## Calculated density and volume per atom of crystals that contain arsenic

We look at the density and volume per atom of 8 crystals that contain arsenic. The numbers are calculated, not measured. The method is BEEF-vdW, and the program is VASP. Mean atomic mass needs no calculation of the crystal. The formula fixes it.

```
crystal,density (g/cm³),mean atomic mass (u),volume per atom (Å³)
AlGaIn2As4 (P-4m2),4.82,78.25,27.0
AlIn4As5 (R3m),4.96,86.09,28.8
GaAs (zinc blende),4.98,72.32,24.1
GaInAs2 (P-4m2),5.12,83.60,27.1
In6As5N (P31m),5.45,89.79,27.3
In3As2N (Cmc2_1),5.72,84.72,24.6
Ni5GeAs (P4/mmm),8.36,63.00,12.5
MoAs (NiAs type),8.62,85.44,16.5
```

Crystals with a higher mean atomic mass mostly have a larger volume per atom as well. This is a tendency, not a strict rule. MoAs and AlGaIn2As4 do not fit the tendency. MoAs has a higher mean atomic mass (85.44 u, against 78.25 u for AlGaIn2As4). Its volume per atom is smaller all the same (16.5 Å³, against 27.0 Å³). The largest volume per atom in the table is that of AlIn4As5. The smallest is that of Ni5GeAs.